Density of states near the Fermi level, surface energy and work function of films that contain tungsten

For 6 films that contain tungsten, the density of states near the Fermi level, surface energy and work function were calculated at the PBE level in CP2K 2026.2. The results are tabulated below.

```
crystal      crystal structure    film  DOS within 0.2 eV of the Fermi level (states/eV per atom)  surface energy (J/m²)  work function (eV)
WMoSi4(110)               C2/m   8.9 Å                                                       0.46                   2.21               5.093
WP2(010)                Cmc2_1  11.1 Å                                                       0.38                   1.43               5.047
WB(110)               I4_1/amd   6.7 Å                                                       0.47                   2.36               4.796
WMo(010)                  Cmmm   6.8 Å                                                       0.88                   3.14               4.741
Nb3W(110)                Fm-3m   6.9 Å                                                       1.12                   2.38               4.738
WMoC2(100)                Imm2   5.8 Å                                                       0.57                   3.59               4.375
```

As a rule, where the work function was larger, the density of states near the Fermi level was lower. WMoSi4(110) and WP2(010) went against this trend. WMoSi4(110) had the larger work function of the two (5.093 eV against 5.047 eV), yet its density of states near the Fermi level was higher: 0.46 states/eV per atom against 0.38 states/eV per atom. The highest density of states near the Fermi level in the table belonged to Nb3W(110), at 1.12 states/eV per atom, and the lowest to WP2(010), at 0.38 states/eV per atom.